This table summarizes shear modulus, formation energy and bulk modulus of 17 crystals that contain scandium, as computed at the PET-OMAD-S level with UPET. No calculation enters the mean atomic mass, which is fixed by the formula.

```
crystal     structure  mean atomic mass (u)  shear modulus (GPa)  formation energy (eV/atom)  bulk modulus (GPa)
Sc4Al3InN8       P2/m                    30               149.93                      −1.400                 199
Sc7GaN8          Cmmm                    31               149.68                      −1.842                 191
Sc5PN4           C2/m                    31               110.25                      −1.845                 148
ScAl2InN4        R-3m                    34               140.52                      −1.080                 214
ScAl2InN4         R3m                    34               132.69                      −1.062                 220
ScAl2InN4          Pm                    34                71.68                      −1.136                 161
Sc3Ga2N5         C2/m                    34               130.85                      −1.293                 210
MgSc2S4        spinel                    35                22.34                      −1.836                  71
YSc2N3         P2_1/m                    37               141.07                      −1.981                 186
ScVSi2         Pmn2_1                    38                84.43                      −0.664                 134
Sc3GaInN5          Cm                    39               115.99                      −1.217                 197
CaScGeH         P-6m2                    40                25.69                      −0.592                  56
Sc2NbVSi4          Pm                    43                83.45                      −0.726                 134
Y6ScAlN8         C2/m                    45               110.40                      −1.738                 172
Sc3GaIn3N7        R3m                    46               111.40                      −0.827                 190
ScIn5N6            Cm                    59                47.21                      −0.304                 132
ScNb3Re2         Imm2                   116                59.56                      −0.080                 188
```

- Across the set, bulk modulus spans 56 GPa (CaScGeH) to 220 GPa (ScAl2InN4 (R3m)).
- Where the shear modulus is higher, the bulk modulus is usually higher too.
- An exception is Sc5PN4, whose shear modulus of 110.25 GPa exceeds that of ScNb3Re2 (59.56 GPa), yet whose bulk modulus (148 GPa) is lower than that of ScNb3Re2 (188 GPa).
- Likewise, YSc2N3 shows a higher shear modulus than Sc3GaInN5 (141.07 GPa versus 115.99 GPa), while its bulk modulus (186 GPa) is lower than that of Sc3GaInN5 (197 GPa).
- Crystals that contain nitrogen (12 in total) have a mean bulk modulus of 185 GPa, against 117 GPa for the others.